### Crystals of space group P6_3/mmc, with computed elastic constant C11, minimum optical phonon frequency, Debye temperature and Young's modulus

For 12 crystals of space group P6_3/mmc, the elastic constant C11, minimum optical phonon frequency, Debye temperature and Young's modulus were calculated with PBEsol, using the unnamed plane-wave code, and the results are collected in the following table.

```
crystal	C11 (GPa)	min. optical phonon at Γ (cm⁻¹)	elastic Debye temperature (K)	Young's modulus (GPa)
Ba3BPO3	116.9	46.68	295.58	74.64
ThHg2	156.9	57.86	187.93	100.47
Ca3BPO3	165.7	80.91	541.15	114.28
YGaPt2	215.9	63.17	249.42	129.82
Al3Rh	234.6	87.55	451.37	149.86
Zn2AlInO5	242.8	38.36	464.62	150.63
Ti2InB	216.5	62.87	462.37	177.86
PaPt3	375.9	55.56	239.31	181.44
AlCuO2	300.4	75.05	623.08	216.37
TiNb2AlC2	368.7	74.26	658.70	329.81
TiMoN2	570.0	133.24	852.77	547.37
TaB2	583.6	92.48	705.29	574.31
```

The highest minimum optical phonon frequency in the table is found for TiMoN2, at 133.24 cm⁻¹, and the lowest minimum optical phonon frequency for Zn2AlInO5, at 38.36 cm⁻¹. If the crystals are compared pairwise, the one with the higher minimum optical phonon frequency mostly also has the higher Debye temperature. Exceptions do occur. For YGaPt2, a minimum optical phonon frequency of 63.17 cm⁻¹ is found together with a Debye temperature of 249.42 K, and for Zn2AlInO5, a minimum optical phonon frequency of 38.36 cm⁻¹ together with a Debye temperature of 464.62 K. Thus YGaPt2 has the higher minimum optical phonon frequency, but its Debye temperature is lower. Another case of this kind is found when Al3Rh is compared with TiNb2AlC2. The higher minimum optical phonon frequency belongs to Al3Rh (87.55 cm⁻¹ versus 74.26 cm⁻¹), but a Debye temperature of 451.37 K is obtained for it, which is lower than the 658.70 K of TiNb2AlC2. It should be kept in mind that such calculations cannot establish whether every crystal listed can be made. Some are known only on paper.